**Crystals that contain zinc compared by density and mean nearest-neighbour distance**

Calculations with MACE-MPA-0, run in MACE 0.3.16, provide the density and mean nearest-neighbour distance of the 19 crystals that contain zinc in the table below. The mean atomic mass in the table follows from the formula rather than from the calculations.

| crystal | density (g/cm³) | mean nearest-neighbour distance (Å) | mean atomic mass (u) |
|---|---|---|---|
| HgZnTe2 (P3m1) | 6.508 | 2.74 | 130.29 |
| Zn2AuSbO4 (P2/m) | 7.293 | 2.10 | 64.19 |
| ZnPt (CsCl type) | 14.857 | 2.66 | 130.23 |
| ZrTiZn2O6 (R3) | 5.308 | 1.98 | 36.58 |
| MgZnSi2As4 (I-4) | 3.985 | 2.43 | 55.69 |
| Zn3Cd2Te3Se2 (R3m) | 5.347 | 2.63 | 96.17 |
| Zn2GaSi (Heusler) | 5.641 | 2.80 | 57.14 |
| Zn3Sb2O8 (C2/c) | 4.697 | 1.92 | 43.67 |
| Zn3CdS4 (P-43m) | 4.197 | 2.39 | 54.60 |
| YZn2Cu (Heusler) | 6.657 | 2.84 | 70.80 |
| ZnBeTeSe (Pmm2) | 5.024 | 2.40 | 70.24 |
| Li4ZnCd3As4 (P-43m) | 4.960 | 2.68 | 60.84 |
| MgZnCd2O4 (P3m1) | 5.388 | 2.07 | 47.31 |
| Zn6CdO7 (C2/m) | 6.852 | 2.14 | 44.05 |
| ZnBe5O6 (P31m) | 3.646 | 1.69 | 17.20 |
| MgZn4S5 (R3m) | 3.557 | 2.37 | 44.61 |
| MgZnHgTe3 (Imm2) | 5.504 | 2.77 | 112.18 |
| Zn2Cd2SO3 (P4/mmm) | 6.497 | 2.22 | 54.45 |
| Zn2CuO3 (P6_3mc) | 5.489 | 1.98 | 40.38 |

- The mean nearest-neighbour distance ranges from 1.69 Å for ZnBe5O6 to 2.84 Å for YZn2Cu.
- In most cases, a crystal with a larger mean nearest-neighbour distance also shows a higher mean atomic mass.
- Zn2GaSi runs against this tendency: its mean nearest-neighbour distance is larger than that of Zn3Cd2Te3Se2 (2.80 Å against 2.63 Å), yet its mean atomic mass is lower (57.14 u against 96.17 u).
- Compare ZnPt and Li4ZnCd3As4: the mean nearest-neighbour distance is 2.66 Å and 2.68 Å, nearly equal, while the mean atomic mass is 130.23 u and 60.84 u.